## The mean nearest-neighbour distance and formation energy of crystals that contain zirconium

The table covers 11 crystals that contain zirconium. Its columns give the mean nearest-neighbour distance and formation energy, as calculated with PET-OMat-S in UPET.

```
crystal            mean nearest-neighbour distance (Å)  formation energy (eV/atom)
ZrIn8 (I4/mmm)                                   3.206                        0.01
ZrTi2NbSi4 (Pmmm)                                2.628                       -0.47
Zr3Hf5Si8 (C2)                                   2.583                       -0.86
ZrTiSi4 (C2/m)                                   2.531                       -0.58
ZrHf2C3 (P-3m1)                                  2.329                       -0.98
ZrGeN2 (P-6m2)                                   2.301                       -0.40
ZrNbC (P2/m)                                     2.217                       -0.55
Zr2Si3Ge3C2 (R3m)                                2.192                        0.16
ZrW2N3 (Immm)                                    2.170                       -0.51
ZrN (zinc blende)                                2.153                       -1.48
ZrSi3Ge2C2 (Pm)                                  2.079                       -0.03
```

The formation energy does not follow the mean nearest-neighbour distance in any clear way here. A similar mean nearest-neighbour distance does not mean a similar formation energy. ZrW2N3 and ZrN have a mean nearest-neighbour distance of 2.170 Å and 2.153 Å, but a formation energy of -0.51 eV/atom and -1.48 eV/atom.